# Table of change in volume per atom, substitution energy and maximum gap near the Fermi level for zirconium-doped crystals

The following table contains the change in volume per atom, substitution energy and maximum gap near the Fermi level of 9 zirconium-doped crystals. None of the values are measured. They were obtained from calculations with PBE in Quantum ESPRESSO.

| crystal | crystal structure | defect | change in volume (%) | substitution energy (eV) | max. gap near the Fermi level (eV) |
|---|---|---|---|---|---|
| LaY2ScO6 | R3 | Zr-doped, cell of 30 atoms | -1.42 | 1.6 | 3.783 |
| Al2O3 | C2/m | Zr-doped, cell of 30 atoms | 3.25 | 2.4 | 3.604 |
| Sc2GaN3 | P-3m1 | Zr-doped, cell of 24 atoms | 0.58 | 0.4 | 0.721 |
| Ba2SrTi3O9 | P4mm | Zr-doped, cell of 30 atoms | 2.40 | -0.9 | 2.411 |
| YAl2N3 | P-3m1 | Zr-doped, cell of 24 atoms | 3.01 | -1.2 | 0.508 |
| PbTiO3 | P4mm | Zr-doped, cell of 30 atoms | 1.50 | -0.6 | 2.106 |
| LaNbO4 | I4_1/a | Zr-doped, cell of 24 atoms | -7.39 | 2.5 | 3.279 |
| NbBiO4 | P2/c | Zr-doped, cell of 24 atoms | 2.43 | -0.2 | 2.210 |
| Y2Sc3In2N7 | Imm2 | Zr-doped, cell of 28 atoms | -0.55 | -4.2 | 0.774 |

In this table, the substitution energy and the change in volume per atom show no clear relation to each other. Among the crystals in the table, Zr-doped Al2O3 has the largest change in volume per atom, at 3.25 %, and Zr-doped LaNbO4 the smallest, at -7.39 %. The defect energies are for neutral defects, with atoms exchanged with the pure elements.